Below are the density of states near the Fermi level, density, volume per atom and formation energy of 8 crystals of space group P4mm, all calculated with rev-vdW-DF2 using VASP.

| crystal | DOS within 0.2 eV of the Fermi level (states/eV per atom) | density (g/cm³) | volume per atom (Å³) | formation energy (eV/atom) |
|---|---|---|---|---|
| CuSn3O4 | 0.22 | 5.996 | 16.744 | −1.213 |
| CoIrBi2O6 | 0.56 | 10.352 | 12.273 | −0.975 |
| InAuO2 | 0.61 | 10.113 | 14.112 | −0.411 |
| Ni2SeS | 1.17 | 5.588 | 16.969 | −0.301 |
| CoBiS3 | 0.68 | 6.107 | 19.799 | −0.292 |
| TlAuO2 | 0.73 | 11.635 | 15.461 | −0.253 |
| AlInPI | 0.36 | 4.586 | 27.125 | −0.125 |
| GaInPI | 0.44 | 5.241 | 27.121 | −0.042 |

At the top of the density range is TlAuO2 with 11.635 g/cm³, and at the bottom is AlInPI with 4.586 g/cm³. Where the density is higher, the volume per atom is mostly smaller. An exception to this is CoBiS3. Its density (6.107 g/cm³) is higher than that of CuSn3O4 (5.996 g/cm³), yet its volume per atom (19.799 Å³) is larger than the 16.744 Å³ of CuSn3O4. The mean density is 9.524 g/cm³ for the 4 crystals that contain oxygen and 5.380 g/cm³ for all other crystals in the table.